Table of change in volume per atom and distance to the site's neighbours for oxygen-doped crystals

Here are change in volume per atom and distance to the site's neighbours for 15 oxygen-doped crystals. The calculations used SevenNet-l3i5 and were carried out in SevenNet.

| crystal | crystal structure | defect | change in volume (%) | mean distance to neighbours (Å) |
|---|---|---|---|---|
| AlGa2N3 | P3m1 | O-doped, cell of 48 atoms | 0.235 | 2.0193 |
| Nb2CN | Amm2 | O-doped, cell of 24 atoms | 0.943 | 2.4030 |
| Ti3CN2 | P-3m1 | O-doped, cell of 24 atoms | 0.233 | 2.2098 |
| C | diamond | O-doped, cell of 54 atoms | 0.429 | 1.7105 |
| Zr2AlN | P6_3/mmc | O-doped, cell of 32 atoms | -0.453 | 2.3016 |
| Li4RhH4 | I4/m | O-doped, cell of 36 atoms | 1.841 | 1.8643 |
| CaCrF4 | I4/mcm | O-doped, cell of 24 atoms | -2.133 | 1.9213 |
| Ca2NCl | P-3m1 | O-doped, cell of 36 atoms | -0.555 | 2.4826 |
| Al6C3N2 | R-3m | O-doped, cell of 33 atoms | 0.898 | 2.1008 |
| CuBS2 | I-42d | O-doped, cell of 32 atoms | -0.739 | 1.4249 |
| Sc3AlN4 | Cmmm | O-doped, cell of 32 atoms | 0.370 | 2.2740 |
| Zr2Hf3N5 | R-3m | O-doped, cell of 30 atoms | 0.240 | 2.3215 |
| Ge3N4 | Fd-3m | O-doped, cell of 28 atoms | 1.702 | 2.0852 |
| Hf3ZnN | Cmcm | O-doped, cell of 30 atoms | 0.059 | 2.2921 |
| Sc3InN4 | Pmmm | O-doped, cell of 32 atoms | 0.079 | 2.3618 |

The change in volume per atom ranges from -2.133 % for O-doped CaCrF4 to 1.841 % for O-doped Li4RhH4. In this table, distance to the site's neighbours and change in volume per atom show no clear relation.